Values of volume per atom, shear modulus and transverse speed of sound were computed with PET-OMAD-S in UPET for 11 crystals of space group Cm that contain nitrogen. They are listed below. Values of the mean atomic mass follow from the composition and were not obtained from the calculations.

\begin{tabular}{lrrrr}
\hline
crystal & volume per atom (Å³) & shear modulus (GPa) & transverse speed of sound (km/s) & mean atomic mass (u) \\
\hline
Ta5NbN3 & 13.12 & 122.5 & 2.893 & 116 \\
ZrHf2TiN4 & 11.00 & 143.3 & 3.708 & 69 \\
Zr2VWN4 & 10.68 & 153.3 & 4.083 & 59 \\
AlGa2InAs2N2 & 17.43 & 46.4 & 2.914 & 57 \\
Y2GaN3 & 14.99 & 39.1 & 2.703 & 48 \\
Ga3InN4 & 12.38 & 81.0 & 3.565 & 48 \\
YAlGaInN4 & 13.73 & 45.8 & 2.915 & 45 \\
ScAl2In3N6 & 13.50 & 61.0 & 3.364 & 44 \\
Y2Sc4InN7 & 12.25 & 122.5 & 4.710 & 41 \\
ScGa5N6 & 11.83 & 79.2 & 3.767 & 40 \\
ScGaN2 & 12.39 & 57.6 & 3.466 & 36 \\
\hline
\end{tabular}

Of all crystals in the table, Y2Sc4InN7 has the highest transverse speed of sound, at 4.710 km/s. Y2GaN3 has the lowest, at 2.703 km/s. A larger volume per atom usually goes together with a lower transverse speed of sound in this table. The trend is broken by YAlGaInN4 and Ta5NbN3. With 13.73 Å³, YAlGaInN4 has a larger volume per atom than Ta5NbN3 with 13.12 Å³, but the transverse speed of sound of YAlGaInN4 (2.915 km/s) is higher than that of Ta5NbN3 (2.893 km/s). Y2Sc4InN7 and ScGaN2 have nearly the same volume per atom (12.25 Å³ and 12.39 Å³) but clearly different transverse speeds of sound (4.710 km/s and 3.466 km/s). For the 4 crystals that contain scandium, the mean transverse speed of sound is 3.827 km/s. The rest have a mean of 3.254 km/s.